# Computed values of formation energy, density and mean nearest-neighbour distance for crystals of three elements

For 15 crystals of three elements, the formation energy, density and mean nearest-neighbour distance were calculated with PET-OMat-S, using UPET. The results are given in the table below. The mean atomic masses are obtained from the formulas, not from the calculations.

| crystal | formation energy (eV/atom) | density (g/cm³) | mean nearest-neighbour distance (Å) | mean atomic mass (u) |
|---|---|---|---|---|
| FeCoPt2 (F-43m) | 0.03 | 14.8 | 2.639 | 126 |
| Mn2Co5Pt3 (P3m1) | 0.09 | 13.0 | 2.497 | 99 |
| HfTiC (Cmmm) | −0.66 | 8.9 | 2.187 | 79 |
| HfVGa4 (Pmmm) | −0.13 | 8.5 | 2.622 | 85 |
| Zr3Hf2Al (R32) | −0.12 | 8.3 | 3.030 | 110 |
| AgInTe2 (R-3m) | −0.19 | 7.2 | 3.009 | 119 |
| ScInN2 (C2/m) | −0.81 | 6.3 | 2.277 | 47 |
| GeSn3C2 (P6_3mc) | 0.72 | 6.2 | 2.290 | 75 |
| V5CN4 (I4/m) | −0.94 | 6.1 | 2.020 | 32 |
| Cu3SbTe4 (Pmm2) | −0.03 | 6.0 | 2.613 | 103 |
| Ti2AlCu (P4/mmm) | −0.24 | 5.1 | 2.757 | 47 |
| AlGa2N3 (P3m1) | −0.83 | 5.1 | 1.933 | 35 |
| Sc2CdSe4 (spinel) | −1.39 | 4.7 | 2.681 | 74 |
| GaInP2 (R3m) | −0.29 | 4.3 | 2.433 | 62 |
| Sc2GeS4 (I-4m2) | −1.34 | 3.3 | 2.559 | 42 |

The table shows a tendency for the mean atomic mass to be higher in crystals whose density is higher. The tendency does not hold for every pair. For V5CN4, the density is higher than for GaInP2 (6.1 g/cm³ and 4.3 g/cm³), but the mean atomic mass is lower (32 u and 62 u). GaInP2 is less dense than V5CN4 despite its heavier atoms. Since density is the mean atomic mass over the volume per atom, this follows from the larger volume per atom of GaInP2, 23.6 Å³ against 8.8 Å³. Although the density of GeSn3C2 (6.2 g/cm³) is close to that of V5CN4 (6.1 g/cm³), their mean atomic mass differs clearly: 75 u against 32 u. The density ranges from 3.3 g/cm³ for Sc2GeS4 to 14.8 g/cm³ for FeCoPt2. Separating the 3 crystals that contain scandium from the rest gives a mean density of 4.8 g/cm³ for the former and 7.8 g/cm³ for the latter.